For 12 aluminium-doped crystals, the distance to the site's neighbours, substitution energy and density of states near the Fermi level given below were calculated with PBE using GPAW.

| crystal | crystal structure | defect | mean distance to neighbours (Å) | substitution energy (eV) | DOS within 0.4 eV of the Fermi level (states/eV per atom) |
|---|---|---|---|---|---|
| SiGe4C5 | Cm | Al-doped, cell of 30 atoms | 2.01 | -0.4 | 0.07 |
| Si5GeSnC5 | P3m1 | Al-doped, cell of 48 atoms | 2.03 | -0.5 | 0.10 |
| Si4GeC3 | P-43m | Al-doped, cell of 32 atoms | 2.15 | 0.3 | 0.19 |
| HfC | P6_3/mmc | Al-doped, cell of 32 atoms | 2.25 | 2.9 | 0.13 |
| SiGe4C | P3m1 | Al-doped, cell of 24 atoms | 2.42 | 0.4 | 0.15 |
| Si2Ge3Sn | P3m1 | Al-doped, cell of 24 atoms | 2.47 | -0.3 | 0.10 |
| CaBe2Ge2 | P4/nmm | Al-doped, cell of 30 atoms | 2.53 | 0.0 | 0.15 |
| SiGe2Sn | R3m | Al-doped, cell of 28 atoms | 2.54 | -0.2 | 0.13 |
| Cr3Si | Pm-3n | Al-doped, cell of 32 atoms | 2.56 | 1.0 | 0.71 |
| SiGe2Sn3 | P3m1 | Al-doped, cell of 24 atoms | 2.57 | 0.1 | 0.14 |
| Ga2InAu2 | P6_3/mmc | Al-doped, cell of 30 atoms | 2.73 | -0.1 | 0.35 |
| Ga3Te4 | Fd-3m | Al-doped, cell of 28 atoms | 2.83 | -0.5 | 0.31 |

The distance to the site's neighbours and the density of states near the Fermi level tend to rise together in this table. Take Al-doped SiGe2Sn and Al-doped Si4GeC3. The distance to the site's neighbours of Al-doped SiGe2Sn is larger, 2.54 Å against 2.15 Å, but its density of states near the Fermi level, 0.13 states/eV per atom, is lower than that of Al-doped Si4GeC3, 0.19 states/eV per atom. The distance to the site's neighbours is largest for Al-doped Ga3Te4, with 2.83 Å, and smallest for Al-doped SiGe4C5, with 2.01 Å.

Each defect is neutral, and its energy is calculated for atoms exchanged with the pure elements.